# Films that contain boron: calculated electron affinity, band gap and ionisation energy

The table below contains 6 films that contain boron, together with their electron affinity, band gap and ionisation energy as calculated in VASP with r2SCAN. The structures entering these calculations were taken from an earlier relaxation with PBEsol.

| crystal | crystal structure | film | electron affinity (eV) | band gap (eV) | ionisation energy (eV) |
|---|---|---|---|---|---|
| Al2B2PN3(010) | Cm | 6.7 Å | 3.102 | 1.99 | 5.1 |
| AlB2PN2(100) | Imm2 | 5.3 Å | 3.902 | 0.58 | 4.5 |
| BN(110) | zinc blende | 19.1 Å | 3.799 | 3.14 | 6.9 |
| AlBAs2(11-20) | R3m | 7.4 Å | 4.405 | 0.93 | 5.3 |
| AlBN2(11-20) | P3m1 | 12.8 Å | 2.340 | 2.24 | 4.6 |
| B6As(10-11) | R-3m | 9.7 Å | 5.293 | 0.32 | 5.6 |

On the whole, a larger band gap goes together with a smaller electron affinity in this table. The tendency does not hold for every pair. For BN(110), the band gap is larger than for Al2B2PN3(010) (3.14 eV and 1.99 eV), but the electron affinity is larger (3.799 eV and 3.102 eV).